**Calculated maximum gap near the Fermi level and outward shift of the neighbours of point defects in crystals that contain tungsten**

VASP calculations with rev-vdW-DF2 give the maximum gap near the Fermi level and outward shift of the neighbours listed here for 13 point defects in crystals that contain tungsten.

```
crystal     crystal structure                                                                  defect  max. gap near the Fermi level (eV)  mean outward shift of neighbours (Å)
WTe2                 P6_3/mmc  Te vacancy, −1.5% biaxial strain in the (0001) plane, cell of 23 atoms                                 0.2                                 −0.19
WMo3Te8                  Pmm2                       Mo-on-Te antisite (site 3 of 4), cell of 24 atoms                                 0.3                                 −0.19
W3MoTe3Se5               P3m1                       Se-on-Te antisite (site 2 of 3), cell of 36 atoms                                 0.3                                 −0.05
WMoSe2S2                P-6m2                                      W-on-Se antisite, cell of 24 atoms                                 0.4                                 −0.05
WMo3S8                   Pmm2                               S vacancy (site 3 of 4), cell of 23 atoms                                 0.4                                 −0.04
W4TeSe7                  P3m1                              Se vacancy (site 6 of 7), cell of 35 atoms                                 0.4                                 −0.08
W2TeSe3                  P3m1                        W-on-Se antisite (site 3 of 3), cell of 24 atoms                                 0.5                                 −0.17
WMoTeSe3                 P3m1                                            Te vacancy, cell of 23 atoms                                 0.5                                 −0.13
WMoTe2Se2               P-6m2                                      Mo-on-W antisite, cell of 24 atoms                                 0.7                                  0.00
WMoTe4                  P-6m2                                      W-on-Mo antisite, cell of 24 atoms                                 0.8                                  0.00
W3MoTe8                  Pmm2                        Mo-on-W antisite (site 2 of 3), cell of 24 atoms                                 0.8                                  0.00
W3MoSe6S2                  Cm                        Se-on-S antisite (site 2 of 2), cell of 24 atoms                                 0.8                                  0.03
WMoSe4                  P-6m2                                      W-on-Mo antisite, cell of 24 atoms                                 0.9                                  0.00
```

Where the maximum gap near the Fermi level is larger, the outward shift of the neighbours is usually larger too. Compare the W-on-Se antisite in W2TeSe3 and the Se-on-Te antisite in W3MoTe3Se5: the maximum gap near the Fermi level is larger for the W-on-Se antisite in W2TeSe3 (0.5 eV, against 0.3 eV), but the outward shift of the neighbours is smaller (−0.17 Å, against −0.05 Å). The Te vacancy in WMoTeSe3 and the W-on-Se antisite in WMoSe2S2 likewise go against the tendency. The maximum gap near the Fermi level of the Te vacancy in WMoTeSe3 is larger (0.5 eV against 0.4 eV), and still its outward shift of the neighbours is smaller (−0.13 Å against −0.05 Å). The 10 crystals that contain molybdenum have a mean outward shift of the neighbours of −0.04 Å, the others one of −0.15 Å.